Here we compare density, mean nearest-neighbour distance and density of states near the Fermi level for 9 crystals of space group P4/mmm. The values come from calculations with LDA, run in CP2K. Unlike the other values, the mean atomic mass is not computed. It is read off the formula.

```
crystal  mean atomic mass (u)  density (g/cm³)  mean nearest-neighbour distance (Å)  DOS within 0.2 eV of the Fermi level (states/eV per atom)
HgPbBi2                 206.4            12.35                                3.290                                                      0.499
TlCu4S3                  69.3             7.05                                2.409                                                      0.439
Zn4Se3S                  66.3             6.36                                2.534                                                      0.313
Al2SbAs                  62.7             5.12                                2.723                                                      0.510
TiVGe2                   61.0             6.54                                2.491                                                      0.803
HgSnF6                   54.2             4.66                                2.017                                                      0.107
Mg6GaSn                  41.8             3.31                                3.054                                                      0.384
TiVSi2                   38.7             4.40                                2.442                                                      0.718
TiVC2                    30.7             5.63                                2.080                                                      0.397
```

Compare the two ends. HgPbBi2 shows the highest density, 12.35 g/cm³. Mg6GaSn shows the lowest density, 3.31 g/cm³. Density and mean atomic mass tend to move together. Where the density is higher, the mean atomic mass is mostly higher. Take TiVC2 and HgSnF6. TiVC2 has the higher density, 5.63 g/cm³ against 4.66 g/cm³. But its mean atomic mass is lower, 30.7 u against 54.2 u. Of the two, HgSnF6 has the heavier atoms. Still, it is the less dense one. Its atoms take up more room: 19.3 Å³ per atom against 9.1 Å³ for TiVC2. Density is mean atomic mass over volume per atom, so this explains it. Here is a group series: TiVC2 5.63 g/cm³, TiVSi2 4.40 g/cm³, TiVGe2 6.54 g/cm³. The density is not monotonic along it.